The table holds 6 point defects in crystals that contain germanium. It lists their change in volume per atom, maximum gap near the Fermi level, distance to the site's neighbours and substitution energy. VASP was used to compute these with r2SCAN+rVV10.

```
crystal,crystal structure,defect,change in volume (%),max. gap near the Fermi level (eV),mean distance to neighbours (Å),substitution energy (eV)
GeS,Pnma,"I-doped, cell of 32 atoms",2.24,1.165,2.95,1.524
Ge8Se7S,Pm,"I-doped, cell of 32 atoms",0.63,0.977,3.00,1.067
Ge7SnSe8,Cm,"Cl-doped, cell of 32 atoms",-0.93,0.924,2.86,0.301
GeBi2Te4,R-3m,"Br-doped, cell of 28 atoms",-0.10,0.823,3.10,-0.164
Sc4GeTe7,P-3m1,"As-doped, cell of 36 atoms",-2.08,0.587,2.84,0.694
Ge2Sn2Te3Se,Pm,"In-doped, cell of 32 atoms",-0.87,0.386,3.29,0.272
```

Crystals with a higher substitution energy mostly have a larger maximum gap near the Fermi level as well. This is a tendency, not a strict rule. As-doped Sc4GeTe7 and Cl-doped Ge7SnSe8 go against this tendency. As-doped Sc4GeTe7 has the higher substitution energy, 0.694 eV against 0.301 eV. Yet its maximum gap near the Fermi level is smaller, 0.587 eV against 0.924 eV. Each defect is neutral. Its energy assumes that atoms come from or go to the pure elements.